## Density of states near the Fermi level and maximum atomic spin moment of point defects in crystals that contain copper

This section reports calculated density of states near the Fermi level and maximum atomic spin moment for 6 point defects in crystals that contain copper. All values come from HSE06 calculations carried out in the unnamed code. Structural relaxation was carried out separately, with r2SCAN, before the present calculations were run.

| crystal | crystal structure | defect | DOS within 0.4 eV of the Fermi level (states/eV per atom) | max. spin moment of an atom (μB) |
|---|---|---|---|---|
| Cu3Pt | Cu3Au type | Fe-doped, cell of 32 atoms | 0.2 | 3.41 |
| SrCuO2 | P4/mmm | Cr-doped, cell of 32 atoms | 0.0 | 3.06 |
| CuAsS | Pnma | Fe-doped, cell of 24 atoms | 0.0 | 2.84 |
| MnInCu4 | P6_3mc | Cu-on-Mn antisite, cell of 36 atoms | 0.3 | 4.48 |
| TiAlCu2 | Heusler | Mn-doped, cell of 32 atoms | 0.3 | 4.23 |
| Cu | fcc | Cr-doped, cell of 27 atoms | 0.2 | 3.78 |

Crystals with a larger maximum atomic spin moment tend, on the whole, to have a higher density of states near the Fermi level as well. In terms of maximum atomic spin moment, the Cu-on-Mn antisite in MnInCu4 (4.48 μB) and Fe-doped CuAsS (2.84 μB) mark the two ends of the range.